A comparison of degree of spin polarisation near the Fermi level and net spin moment per atom across crystals that contain iron

This table summarizes calculated values of degree of spin polarisation near the Fermi level and net spin moment per atom for 7 crystals that contain iron. Each value comes from PBE, as implemented in CP2K.

| crystal | structure | degree of spin polarisation (%) | net moment per atom (μB) |
|---|---|---|---|
| FeNi | P4/mmm | 53 | 1.68 |
| FeB | Cmcm | 43 | 0.76 |
| Fe4C | Pm-3m | 59 | 1.69 |
| Cr2Fe2Ni | Fmm2 | 7 | 0.95 |
| Al2Ga3Fe5 | C2/m | 59 | 0.93 |
| AlInFe2Cu2 | P-6m2 | 67 | 0.81 |
| SrZrFe4 | F-43m | 72 | 1.25 |

The degree of spin polarisation near the Fermi level ranges from 7 % for Cr2Fe2Ni to 72 % for SrZrFe4. Within this table, the degree of spin polarisation near the Fermi level and the net spin moment per atom show no clear relation to each other.